7 silicon-doped crystals, change in volume per atom and distance to the site's neighbours. All values calculated with SevenNet-l3i5 in SevenNet.

```
crystal     crystal structure                      defect  change in volume (%)  mean distance to neighbours (Å)
WO3                    P4/nmm  Si-doped, cell of 32 atoms                  -3.3                             1.80
CaAs2O6                 P-31m  Si-doped, cell of 27 atoms                  -1.6                             1.81
AlP               zinc blende  Si-doped, cell of 32 atoms                  -0.6                             2.29
Ge                      Pm-3m  Si-doped, cell of 32 atoms                  -0.6                             2.57
BeCdGe2As4                I-4  Si-doped, cell of 40 atoms                  -0.5                             2.42
GaInSb2                 P-4m2  Si-doped, cell of 32 atoms                   0.0                             2.62
Al4Ga2As5P               P3m1  Si-doped, cell of 36 atoms                   0.2                             2.47
```

The largest change in volume per atom belongs to Si-doped Al4Ga2As5P, at 0.2 %. The smallest belongs to Si-doped WO3, at -3.3 %. As a tendency, distance to the site's neighbours is larger in crystals whose change in volume per atom is larger. Si-doped BeCdGe2As4 and Si-doped Ge depart from this. The change in volume per atom of Si-doped BeCdGe2As4 is larger (-0.5 % against -0.6 %), but its distance to the site's neighbours is smaller (2.42 Å against 2.57 Å).